## Computed surface energy and work function of films with (10-10) faces

Each row is one of 12 films with (10-10) faces. The columns give the surface energy and work function. These are calculated values, obtained with PBE in GPAW.

| crystal | crystal structure | film | surface energy (J/m²) | work function (eV) |
|---|---|---|---|---|
| NbC(10-10) | NiAs type | 5.4 Å | 2.4 | 3.757 |
| PtBi2(10-10) | P31m | 11.6 Å | 0.6 | 3.993 |
| TaNb2C3(10-10) | P-3m1 | 5.5 Å | 3.1 | 4.022 |
| CuAu5Sn6(10-10) | P-3m1 | 7.6 Å | 0.6 | 4.176 |
| TaW2(10-10) | P-3m1 | 11.8 Å | 3.4 | 4.204 |
| NbCo3(10-10) | P6_3/mmc | 9.0 Å | 2.8 | 4.220 |
| Al3Cu2(10-10) | P-3m1 | 3.6 Å | 1.4 | 4.299 |
| NbMnAs2(10-10) | P-3m1 | 6.2 Å | 1.0 | 4.761 |
| NiCuTe2(10-10) | P-3m1 | 14.3 Å | 0.4 | 4.807 |
| ReB2(10-10) | P6_3/mmc | 7.6 Å | 3.2 | 4.843 |
| Au(10-10) | hcp | 10.1 Å | 0.7 | 5.223 |
| InP(10-10) | NiAs type | 10.1 Å | 0.6 | 5.224 |

Knowing the surface energy of a crystal here does not help predict its work function. Among these crystals, the surface energy of TaW2(10-10) is highest, at 3.4 J/m². The surface energy of NiCuTe2(10-10) is lowest, at 0.4 J/m².